The table gives the minimum optical phonon frequency, mean nearest-neighbour distance and shear modulus of 6 crystals that contain nitrogen, all of which I computed at the MACE-MPA-0 level using MACE.

```
crystal      structure  min. optical phonon at Γ (cm⁻¹)  mean nearest-neighbour distance (Å)  shear modulus (GPa)
TiMoN           I4_1md                           125.76                                 2.07                 92.9
Si2PbN4             Cc                            61.38                                 1.80                 62.1
Al3Ga3As4N2       P3m1                            42.31                                 2.21                 27.2
Mg2Sc6N          Fm-3m                            45.28                                 2.46                 26.0
ScSn3N4          Pm-3m                          -173.77                                 2.41                 44.9
Sc4VN5            R-3m                            90.49                                 2.19                150.7
```

TiMoN shows the highest minimum optical phonon frequency in the table, 125.76 cm⁻¹, while ScSn3N4 shows the lowest, -173.77 cm⁻¹. A higher shear modulus mostly goes along with a higher minimum optical phonon frequency in this set. An exception: ScSn3N4 has a higher shear modulus than Mg2Sc6N (44.9 GPa against 26.0 GPa), yet its minimum optical phonon frequency of -173.77 cm⁻¹ is lower than the 45.28 cm⁻¹ of Mg2Sc6N. Among the crystals, 3 contain scandium. Their mean minimum optical phonon frequency is -12.67 cm⁻¹, compared with 76.48 cm⁻¹ for the others.

I report imaginary phonon frequencies in this table as negative numbers. Any such value means that the structure is not stable in the given form.